The maximum gap near the Fermi level, defect formation energy, outward shift of the neighbours and maximum shift of a host atom of point defects in crystals that contain selenium

For 18 point defects in crystals that contain selenium, the table gives the maximum gap near the Fermi level, defect formation energy, outward shift of the neighbours and maximum shift of a host atom as PBE calculations in the unnamed code yield them.

| crystal | crystal structure | defect | max. gap near the Fermi level (eV) | defect formation energy (eV) | mean outward shift of neighbours (Å) | max. shift of a host atom (Å) |
|---|---|---|---|---|---|---|
| TiSn3SeS7 | – | Se-on-S antisite (site 3 of 5), sheet, cell of 36 atoms | 0.50 | 0.121 | 0.01 | 0.04 |
| Zn3Cd3TeSe3S2 | P31m | Te-on-Se antisite, cell of 36 atoms | 0.90 | 0.415 | 0.13 | 0.16 |
| Zn4Te2SeS | Cm | Te-on-S antisite, cell of 32 atoms | 1.06 | 0.646 | 0.23 | 0.24 |
| ZnAlInSe4 | I-4 | In-on-Al antisite, cell of 35 atoms | 1.37 | 0.862 | 0.19 | 0.19 |
| Bi2Se2O | – | Se vacancy (4-fold site), sheet, cell of 19 atoms | 0.50 | 1.032 | 0.01 | 0.81 |
| Hg4GeSnSe8 | C2 | Ge-on-Se antisite (site 1 of 4), cell of 28 atoms | 0.25 | 1.184 | −0.26 | 1.37 |
| Tl3AsSe3 | R3m | As vacancy, cell of 27 atoms | 0.67 | 1.527 | −0.75 | 2.19 |
| Tl3AsSe2S | Cm | As vacancy, cell of 27 atoms | 0.65 | 1.749 | −0.68 | 1.88 |
| CrAgSe2 | R3m | Ag-on-Cr antisite, +1% biaxial strain in the (0001) plane, cell of 28 atoms | 0.33 | 1.769 | 0.17 | 0.80 |
| Li2ZnSeO | P4/mmm | Zn-on-Li antisite, cell of 40 atoms | 0.27 | 2.043 | −0.02 | 0.12 |
| Pb4TeSeS2 | R3m | Pb vacancy (next to 6 S), cell of 31 atoms | 0.64 | 2.226 | 0.19 | 0.28 |
| SnSeS | – | S-on-Sn antisite (next to 2 S and 4 Se), sheet, cell of 36 atoms | 0.92 | 2.438 | −0.12 | 0.13 |
| Zn2TeSe | P3m1 | Te vacancy, cell of 35 atoms | 0.78 | 2.629 | −0.34 | 0.72 |
| Zn7HgSe2S6 | Cm | Zn vacancy (site 5 of 7), cell of 31 atoms | 1.29 | 3.341 | −0.07 | 0.17 |
| Zn5TeSe3S | Imm2 | Se vacancy (site 2 of 3), cell of 29 atoms | 1.29 | 3.471 | −0.10 | 0.77 |
| MgZnSeS | P3m1 | Se vacancy (next to 1 Mg and 3 Zn), cell of 47 atoms | 1.33 | 3.565 | −0.17 | 0.84 |
| MgCdSe2 | P3m1 | Se-on-Mg antisite, cell of 36 atoms | 0.83 | 4.057 | 0.12 | 0.17 |
| WSeS | – | W vacancy, sheet, cell of 35 atoms | 0.65 | 5.690 | 0.03 | 0.12 |

Across the table, the defect formation energy and the maximum gap near the Fermi level appear unrelated.

All defects here are neutral. Their energies assume that atoms are exchanged with the pure elements.